This table holds 6 crystals of space group R-3m. Each row gives the mean nearest-neighbour distance, minimum optical phonon frequency, shear modulus and Poisson's ratio, calculated with CHGNet 0.3.0 in the chgnet package.

```
crystal     mean nearest-neighbour distance (Å)  min. optical phonon at Γ (cm⁻¹)  shear modulus (GPa)  Poisson's ratio
CdNiO2                                     2.21                             87.0                 21.3           0.4147
Mn3Co2O5                                   2.19                             58.8                 31.4           0.3783
HfGeO4                                     2.13                             20.2                 58.6           0.3840
Li4Co3RuO8                                 2.01                            122.2                 40.9           0.3251
Ni3Cu2SbO8                                 1.97                             74.3                 18.2           0.4178
TiCuO2                                     1.92                            105.6                 25.4           0.4186
```

The Poisson's ratio of TiCuO2 is 0.4186. This is the highest value here. The lowest value belongs to Li4Co3RuO8, at 0.3251. As a rule, a higher shear modulus comes with a lower Poisson's ratio. The rule is a tendency, not a law. Mn3Co2O5 has a shear modulus of 31.4 GPa and a Poisson's ratio of 0.3783. HfGeO4 has a higher shear modulus, 58.6 GPa. Its Poisson's ratio, 0.3840, is nonetheless higher. This pair goes against the trend.